For 15 crystals of space group P4mm, we calculated the maximum zone-centre phonon frequency without LO shift and elastic constant C12 with EAM in LAMMPS, and the results are collected in the table below.

| crystal | max. phonon at Γ, no LO shift (cm⁻¹) | C12 (GPa) |
|---|---|---|
| CoNi2Cu | 311.71 | 67.5 |
| Co3NiCu5Pt | 296.15 | 74.3 |
| Co2Cu4PdPt | 270.51 | 76.4 |
| Mg3Ag13 | 275.92 | 82.5 |
| FeNi3Pd2 | 282.27 | 91.5 |
| Ag2Au3Pt | 162.69 | 101.2 |
| Ag3Au2Pd3 | 181.66 | 133.4 |
| Fe2Co3Pd3 | 279.78 | 141.1 |
| Fe2Co3Ni3 | 310.08 | 143.4 |
| CoNi4Pd2Pt | 281.62 | 162.5 |
| Fe3Ni3Pt2 | 279.90 | 163.7 |
| Fe2Co3Pt3 | 284.09 | 167.7 |
| Co3Ni3Pt2 | 282.64 | 179.3 |
| Fe5Co6CuPt2 | 294.05 | 189.3 |
| Co3Pd3Pt2 | 257.17 | 203.5 |

Of all entries, Co3Pd3Pt2 has the highest elastic constant C12 (203.5 GPa) and CoNi2Cu the lowest (67.5 GPa). For these crystals, knowing the elastic constant C12 gives little indication of the maximum zone-centre phonon frequency without LO shift. Averaged over the 4 crystals that contain copper, the elastic constant C12 is 101.9 GPa. The remaining ones average 142.7 GPa. The elastic constant C12 shows no steady trend down the group: Fe2Co3Ni3 143.4 GPa, Fe2Co3Pd3 141.1 GPa, Fe2Co3Pt3 167.7 GPa.